Below are 11 films that contain boron with their work function, surface energy and mean nearest-neighbour distance, each calculated with PBE using VASP.

| crystal | crystal structure | film | work function (eV) | surface energy (J/m²) | mean nearest-neighbour distance (Å) |
|---|---|---|---|---|---|
| FeCoB(110) | Fmmm | 3.6 Å | 4.3 | 2.500 | 1.96 |
| Fe2CoNiB2(110) | Fmm2 | 3.6 Å | 4.4 | 2.333 | 1.97 |
| ZnIr2B2(101) | I4/mmm | 11.6 Å | 4.6 | 2.149 | 2.21 |
| FeNiB2(010) | Amm2 | 8.7 Å | 4.6 | 2.856 | 1.93 |
| Co3NiB2(110) | Fmm2 | 7.2 Å | 4.7 | 2.424 | 2.04 |
| MoB(110) | I4_1/amd | 4.4 Å | 4.7 | 2.657 | 2.03 |
| TaB(001) | rock salt | 13.8 Å | 4.9 | 2.150 | 2.26 |
| LaB6(110) | Pm-3m | 8.8 Å | 4.9 | 2.797 | 1.87 |
| InBP2(11-20) | P3m1 | 5.5 Å | 4.9 | 0.178 | 2.10 |
| Co2MoB4(100) | Immm | 4.5 Å | 5.1 | 3.087 | 1.91 |
| CoNiB2(010) | Pmc2_1 | 3.9 Å | 5.2 | 2.389 | 1.84 |

The mean nearest-neighbour distance ranges from 1.84 Å for CoNiB2(010) to 2.26 Å for TaB(001). Where the surface energy is higher, the mean nearest-neighbour distance is mostly smaller. FeNiB2(010) runs against this: its surface energy is higher than that of CoNiB2(010) (2.856 J/m² against 2.389 J/m²), but its mean nearest-neighbour distance is larger (1.93 Å against 1.84 Å).